We calculated the band gaps of 10 crystals that contain oxygen with LDA, using GPAW, and collected the results in this table. The structures used here come from an earlier relaxation with r2SCAN+rVV10. Unlike the other columns, the mean atomic mass is simply worked out from each formula.

```
crystal           band gap (eV)  mean atomic mass (u)
CuO (Cmce)                0.000                 39.77
CdH2O2 (P-3m1)            1.539                 29.28
ZnGeO2 (P4mm)             0.000                 42.50
GeSnO2 (I4mm)             0.482                 55.83
HfSnO3 (R-3)              2.150                 69.04
TaSn2BiO6 (Pmm2)          1.509                 72.33
SnO (Cmce)                1.260                 67.35
MgO (rock salt)           4.855                 20.15
MgCdCu2O4 (P4mm)          0.000                 40.98
ZnCdO2 (P4/mmm)           0.000                 52.45
```

Sorting by mean atomic mass doesn't bring the band gap into any clear order here.